This section reports band gaps of 9 crystals that contain selenium, computed with HSE06 in VASP 6.6.1. The calculations were performed on structures previously relaxed with r2SCAN. The mean atomic mass requires no calculation beyond the formula of each crystal.

```
crystal	band gap (eV)	mean atomic mass (u)
PtSe (rock salt)	0.000	137.0
TaSe4 (P4/mcc)	0.000	99.4
InTlSe2 (R3m)	0.866	119.3
ZrSe2 (P4_2/nmc)	1.170	83.1
Cd4Te3Se (P-43m)	1.416	113.9
Zn5Te4Se (I-4m2)	2.038	91.6
Zn2BeTeSe2 (P3m1)	2.368	70.9
Ba4Y2ScInSe10 (Cm)	2.375	93.1
MgCdSe2 (I-42d)	2.538	73.7
```

A larger band gap mostly goes with a lower mean atomic mass in this set. A counterexample is Ba4Y2ScInSe10 against ZrSe2: its band gap is larger (2.375 eV against 1.170 eV), but its mean atomic mass of 93.1 u is higher than the 83.1 u of ZrSe2.